# Table of change in volume per atom, distance to the site's neighbours and substitution energy for point defects in crystals that contain bismuth

Below are calculated change in volume per atom, distance to the site's neighbours and substitution energy for 13 point defects in crystals that contain bismuth. The values come from HSE06 calculations run in the unnamed code.

```
crystal,crystal structure,defect,change in volume (%),mean distance to neighbours (Å),substitution energy (eV)
Ag4SnBi,F-43m,"In-doped, cell of 24 atoms",-1.3,3.3288,-0.141
Sr2Ca2BiSbO,I4mm,"P-doped, cell of 35 atoms",-2.0,3.2585,-0.226
Bi,R-3m,"As-doped, cell of 32 atoms",-1.1,3.2137,0.158
In2SnBi2,C2/m,"Cd-doped, cell of 30 atoms",-0.3,3.0225,0.098
Pd9Sn2Bi,P4/mmm,"Zn-doped, cell of 24 atoms",-1.4,2.8008,0.551
BaBiO3,R-3,"Se-doped, cell of 30 atoms",5.4,2.7284,2.633
Zn2BiSbO6,R-3,"Se-doped, cell of 30 atoms",8.4,2.6093,2.331
Pt2Bi2O7,Fd-3m,"As-doped, cell of 44 atoms",0.0,2.4857,0.250
TaBiO4,P-1,"Sb-doped, cell of 24 atoms",0.3,2.4595,0.246
BaBBiS4,P-1,"In-doped, cell of 42 atoms",2.9,2.4442,1.071
Cu3BiSe4,I-42m,"W-doped, cell of 32 atoms",-0.9,2.3489,-0.055
LiRuBi2O6,P2_1/c,"Sn-doped, cell of 40 atoms",0.0,2.3471,-1.127
BiFeO3,R3c,"As-doped, cell of 40 atoms",3.6,2.1928,2.991
```

Across the table, substitution energy and change in volume per atom largely rise together. Compare Zn-doped Pd9Sn2Bi and Sn-doped LiRuBi2O6: substitution energy 0.551 eV and -1.127 eV, change in volume per atom -1.4 % and 0.0 %. Despite the higher substitution energy, Zn-doped Pd9Sn2Bi has the smaller change in volume per atom. As-doped BiFeO3 has the highest substitution energy in the table (2.991 eV), and Sn-doped LiRuBi2O6 has the lowest substitution energy (-1.127 eV).